Using GPAW at the SCAN level, the band gaps were worked out for 12 crystals that contain gallium, as the table shows. The atomic positions and cells came from an earlier relaxation with r2SCAN. The mean atomic mass in the table was not a result of the calculations. It followed directly from the chemical formula.

```
crystal      structure  band gap (eV)  mean atomic mass (u)
GaPO4           P3_121           5.35                  27.4
Ga3AsP2O12          C2           4.60                  29.9
Al2GaAs3          P3m1           1.47                  58.1
GaP           P4_2/mnm           1.41                  50.3
GaInN2            P3m1           0.60                  53.1
AlGa4P4N            Cm           0.57                  44.4
AlGaBAs3          P3m1           0.54                  55.4
GaBP2             P3m1           0.47                  35.6
Ga2CuAsS2        I-4m2           0.33                  57.0
Ga3In3As5P          P1           0.30                  79.9
LiGa2Cd           P2/m           0.00                  64.7
Ga3InSb2As2       Amm2           0.00                  89.7
```

The band gap and the mean atomic mass tended to move in opposite directions in this table. A counterexample came from Al2GaAs3 and GaBP2: with 1.47 eV the band gap of Al2GaAs3 was larger than the 0.47 eV of GaBP2, but its mean atomic mass of 58.1 u was higher than 35.6 u. The 6 crystals that contain phosphorus had a mean band gap of 2.12 eV, the rest one of 0.49 eV.

It should be kept in mind that such calculations could not settle whether all of these crystals were makeable, as some existed only on paper.